## Exercise on crystals with the zinc-blende structure: elastic constant C44, lattice parameter a, elastic constant C12 and Young's modulus

For this exercise we calculated the elastic constant C44, lattice parameter a, elastic constant C12 and Young's modulus of 9 crystals with the zinc-blende structure with PBE, using CP2K, and collected the results in the table.

```
crystal  C44 (GPa)  a (Å)  C12 (GPa)  Young's modulus (GPa)
BN             441   3.63        162                 848.92
GaN            142   4.57        129                 252.17
ZrC             53   5.10        133                 101.53
AlAs            52   5.74         48                 101.24
SiPb            33   6.32         30                  64.67
CdO             31   5.16         86                  50.29
CdS             25   5.94         47                  46.86
HgSe            21   6.29         37                  36.77
CuBr            18   5.74         39                  32.63
```

In most cases, the crystal with the larger lattice parameter a has the lower elastic constant C12. ZrC and GaN go against this. The lattice parameter a is larger for ZrC (5.10 Å) than for GaN (4.57 Å), whereas the elastic constant C12 of ZrC, 133 GPa, is higher than that of GaN, 129 GPa. The lattice parameter a ranges from 3.63 Å for BN to 6.32 Å for SiPb.